Work function and density of states near the Fermi level across a set of single layers

The following table summarises calculated work function and density of states near the Fermi level for 15 single layers, obtained with LDA in Quantum ESPRESSO. The crystal structures were not relaxed with the method used for the properties but, in a preceding step, with PBE.

```
crystal     work function (eV)  DOS within 0.2 eV of the Fermi level (states/eV per atom)
Nb2PdSe2S4                5.89                                                      0.184
FeCl2                     5.68                                                      0.915
TaMoSe4                   5.68                                                      0.592
CrSe2                     5.66                                                      0.884
TaWSe4                    5.57                                                      0.550
PtMoS4                    5.47                                                      0.789
FeBr2                     5.43                                                      1.125
TiCl3                     5.35                                                      0.782
GeSnTe4                   5.32                                                      0.659
TiWTe4                    5.24                                                      0.711
TaMoTe4                   5.20                                                      0.739
FeI2                      5.19                                                      1.388
CrPTe4                    5.03                                                      0.355
ReMoS4                    4.75                                                      0.549
ReWTe4                    4.62                                                      0.342
```

The density of states near the Fermi level ranges from 0.184 states/eV per atom for Nb2PdSe2S4 to 1.388 states/eV per atom for FeI2. Here the density of states near the Fermi level varies without any evident dependence on the work function.

For TiWTe4 and FeI2, the work function takes almost the same value (5.24 eV and 5.19 eV), whereas the density of states near the Fermi level clearly does not (0.711 states/eV per atom and 1.388 states/eV per atom). The 3 crystals that contain iron have a mean density of states near the Fermi level of 1.143 states/eV per atom, while the mean for the remaining crystals is 0.595 states/eV per atom.